## Crystals of two elements: calculated maximum zone-centre phonon frequency without LO shift, transverse speed of sound and entropy at 298 K

The maximum zone-centre phonon frequency without LO shift, transverse speed of sound and entropy at 298 K given below for 17 crystals of two elements come from calculations with PET-OMAD-S in UPET.

```
crystal             max. phonon at Γ, no LO shift (cm⁻¹)  transverse speed of sound (km/s)  entropy at 298 K (J/(K·mol of atoms))
CsI (CsCl type)                                    53.88                              1.31                                  61.56
CuAu3 (Cu3Au type)                                163.41                              1.41                                  44.42
LuPd3 (Cu3Au type)                                168.99                              2.40                                  41.04
TaPt (Pmma)                                       178.97                              2.36                                  37.94
ScCu (CsCl type)                                  194.84                              2.73                                  37.00
Nb3Ir (Pm-3n)                                     275.74                              2.70                                  35.73
FeTe2 (Pnnm)                                      262.57                              2.82                                  32.52
ScIr (CsCl type)                                  210.95                              2.30                                  31.84
TiCu (Pnma)                                       290.84                              2.64                                  31.46
SrSi2 (P4_332)                                    419.41                              2.97                                  29.92
TiOs (CsCl type)                                  223.75                              2.94                                  28.70
CaSi2 (P4_332)                                    470.89                              2.27                                  27.34
ZrAl3 (Cu3Au type)                                311.85                              3.71                                  26.00
TaN (I4_1md)                                      545.11                              3.57                                  19.03
FeP2 (Pnnm)                                       500.59                              5.10                                  17.80
GeO2 (I4_1/amd)                                   789.92                              4.00                                  15.87
LuH2 (fluorite)                                  1192.18                              3.20                                  13.35
```

There is a general tendency for the maximum zone-centre phonon frequency without LO shift to be lower where the entropy at 298 K is higher. Nb3Ir and ScIr go against this tendency: with an entropy at 298 K of 35.73 J/(K·mol of atoms), Nb3Ir exceeds ScIr (31.84 J/(K·mol of atoms)) in this respect, yet its maximum zone-centre phonon frequency without LO shift, 275.74 cm⁻¹, is higher than that of ScIr, 210.95 cm⁻¹. Of all the crystals listed, LuH2 has the highest maximum zone-centre phonon frequency without LO shift (1192.18 cm⁻¹) and CsI the lowest (53.88 cm⁻¹).